Crystals of space group R-3m, with elastic constant C44, transverse speed of sound, shear modulus and formation energy

This table holds calculated elastic constant C44, transverse speed of sound, shear modulus and formation energy for 20 crystals of space group R-3m. The method is PBEsol, and the program is VASP.

```
crystal   C44 (GPa)  transverse speed of sound (km/s)  shear modulus (GPa)  formation energy (eV/atom)
NbAlC2           93                             4.922                  140                       -0.09
Al2SbP           40                             2.441                   26                       -0.17
InAgSe2          13                             1.634                   19                       -0.33
Ni3Pb2S2         38                             1.818                   30                       -0.38
Sn2SeS           52                             2.370                   33                       -0.45
Ta2Al3Ni        125                             3.635                  126                       -0.46
SnPbSe2          50                             2.074                   32                       -0.49
ZnPbS2           31                             1.859                   24                       -0.50
LiSbSe2          25                             2.235                   27                       -0.65
Nb2AlN           14                             2.162                   32                       -0.72
RbInSe2          20                             1.910                   19                       -0.83
LuTlSe2          32                             1.824                   28                       -1.30
RbYTe2           20                             1.891                   18                       -1.39
YSc2GaN4         96                             4.308                  102                       -1.49
SrMgSe2          35                             2.589                   30                       -1.62
Ca2PCl           21                             3.100                   24                       -1.70
RbScS2           33                             3.068                   32                       -1.77
LiGaO2           52                             3.998                   81                       -2.08
CsYF4            26                             2.331                   25                       -3.70
KLuF4            32                             2.446                   32                       -3.76
```

Crystals with a higher shear modulus mostly have a higher transverse speed of sound too. Compare SnPbSe2 and Ca2PCl. The shear modulus of SnPbSe2 is higher, 32 GPa against 24 GPa, but its transverse speed of sound is lower: 2.074 km/s against 3.100 km/s.